Table entries give the degree of spin polarisation near the Fermi level and volume per atom for 14 crystals of four elements. These values come from TPSS calculations carried out in VASP 6.6.1.

| crystal | degree of spin polarisation (%) | volume per atom (Å³) |
|---|---|---|
| MnCoPdPt (P4mm) | 5.1 | 13.589 |
| MnNiPdPt (Pmmm) | 8.8 | 13.558 |
| NbCoNiIr (Pmmm) | 56.2 | 13.142 |
| TaCoNiIr (Pmmm) | 57.0 | 13.042 |
| TaRuPb2O6 (P4/mmm) | 75.1 | 12.965 |
| MnFeCoPt (P4mm) | 51.2 | 12.915 |
| TiCoNiIr (Pmmm) | 18.6 | 12.459 |
| CoNi4PdPt2 (Pmmm) | 64.9 | 12.441 |
| MnCoNiPt (Pmmm) | 8.0 | 12.286 |
| FeCoNi4Pt2 (Pmmm) | 65.8 | 12.044 |
| TiTaCN (P-6m2) | 0.1 | 10.801 |
| TiNbVN3 (Imm2) | 13.7 | 9.886 |
| TiNbCrN3 (Imm2) | 19.2 | 9.879 |
| FeCo2NiB2 (Fmm2) | 52.7 | 8.649 |

The degree of spin polarisation near the Fermi level ranges from 0.1 % for TiTaCN to 75.1 % for TaRuPb2O6. The degree of spin polarisation near the Fermi level and the volume per atom appear to vary independently of each other within this set.

These calculations say nothing about whether every crystal listed can be made. Some of the crystals exist only on paper.